## Calculated minimum direct gaps of crystals that contain antimony

The table below lists the minimum direct gaps of 13 crystals that contain antimony, calculated with PBE in GPAW. The structures used here come from an earlier relaxation with PBEsol, a different method. The mean atomic mass is not a calculated result. It follows directly from the formula.

| crystal | minimum direct gap (eV) | mean atomic mass (u) |
|---|---|---|
| Al4Sb3P (P-4m2) | 0.81 | 63 |
| AuSbO2 (P3m1) | 1.45 | 88 |
| BaSrSb4O12 (P2/m) | 3.11 | 50 |
| IrSbTe (Pca2_1) | 0.81 | 147 |
| Ga4Sb2AsP (Cm) | 0.26 | 79 |
| CsSbO2 (C2/c) | 2.47 | 72 |
| Al4SbAs3 (Cm) | 1.10 | 57 |
| KSbO3 (Pnma) | 0.18 | 42 |
| OsSbSe (P2_1/c) | 1.29 | 130 |
| Al2InSb3 (I-4m2) | 0.82 | 89 |
| Cu3SbS3 (R3c) | 1.23 | 58 |
| Al4SbAs2P (Pmm2) | 0.95 | 51 |
| AlB2Sb3 (Imm2) | 0.49 | 69 |

The largest minimum direct gap in the table belongs to BaSrSb4O12 (3.11 eV), the smallest to KSbO3 (0.18 eV). Compare the minimum direct gap and mean atomic mass columns: no clear pattern links them. IrSbTe and Al2InSb3 have nearly the same minimum direct gap (0.81 eV and 0.82 eV), but their mean atomic mass differs clearly: 147 u against 89 u.